Calculated density, lattice parameter a and formation energy of crystals of space group P3m1 that contain nitrogen

Calculations were carried out with SIESTA at the AM05 level for 9 crystals of space group P3m1 that contain nitrogen. The density, lattice parameter a and formation energy obtained are listed below.

<table>
<tr><th>crystal</th><th>density (g/cm³)</th><th>a (Å)</th><th>formation energy (eV/atom)</th></tr>
<tr><td>HfTiNbN3</td><td>9.56</td><td>3.10</td><td>-1.7936</td></tr>
<tr><td>WMoN2</td><td>11.04</td><td>2.91</td><td>-0.3458</td></tr>
<tr><td>NbMoN2</td><td>8.82</td><td>2.87</td><td>-1.0238</td></tr>
<tr><td>ScAlN2</td><td>3.37</td><td>3.34</td><td>-1.6105</td></tr>
<tr><td>HfTiVN3</td><td>9.03</td><td>3.04</td><td>-1.7605</td></tr>
<tr><td>HfMoN2</td><td>11.72</td><td>2.94</td><td>-1.1314</td></tr>
<tr><td>InAlN2</td><td>5.38</td><td>3.33</td><td>-0.6750</td></tr>
<tr><td>GaInN2</td><td>6.47</td><td>3.37</td><td>-0.2754</td></tr>
<tr><td>ZrMoN2</td><td>8.20</td><td>2.95</td><td>-1.1235</td></tr>
</table>

Where the density is higher, the lattice parameter a is mostly smaller. HfTiNbN3 goes against this: its density is higher than that of NbMoN2 (9.56 g/cm³ against 8.82 g/cm³), yet its lattice parameter a is larger (3.10 Å against 2.87 Å). Among the crystals listed, the lattice parameter a is largest for GaInN2, at 3.37 Å, and smallest for NbMoN2, at 2.87 Å.